The longitudinal speed of sound, estimated Vickers hardness and Poisson's ratio listed here for 8 crystals of space group Cm are calculated values (GFN1-xTB, tblite). The mean atomic mass is taken from the formula, not computed.

```
crystal        longitudinal speed of sound (km/s)  estimated Vickers hardness (GPa)  mean atomic mass (u)  Poisson's ratio
Ga6SbAsP4                                    5.03                              5.10                 61.58             0.28
Al5BP6                                       7.48                              5.80                 27.63             0.29
Al6SbAsP4                                    6.09                              4.97                 40.21             0.30
Al2Ga3InAs5P                                 4.44                              3.99                 65.29             0.30
AlGa3In2As3P3                                4.78                              4.48                 65.29             0.30
Si7Ge4Sn3                                    5.41                              5.05                 60.23             0.31
In6AsP5                                      4.51                              3.57                 76.56             0.34
In6SbAsP4                                    4.16                              2.86                 84.12             0.36
```

In this table, a higher mean atomic mass usually comes with a lower longitudinal speed of sound. The tendency fails for In6AsP5 compared with Al2Ga3InAs5P. Its mean atomic mass is higher (76.56 u against 65.29 u), but its longitudinal speed of sound is higher (4.51 km/s against 4.44 km/s). If the table is split, the 4 crystals that contain indium come to a mean longitudinal speed of sound of 4.47 km/s, the rest to 6.00 km/s. The longitudinal speed of sound decreases at each step down the group: Al6SbAsP4 6.09 km/s, Ga6SbAsP4 5.03 km/s, In6SbAsP4 4.16 km/s.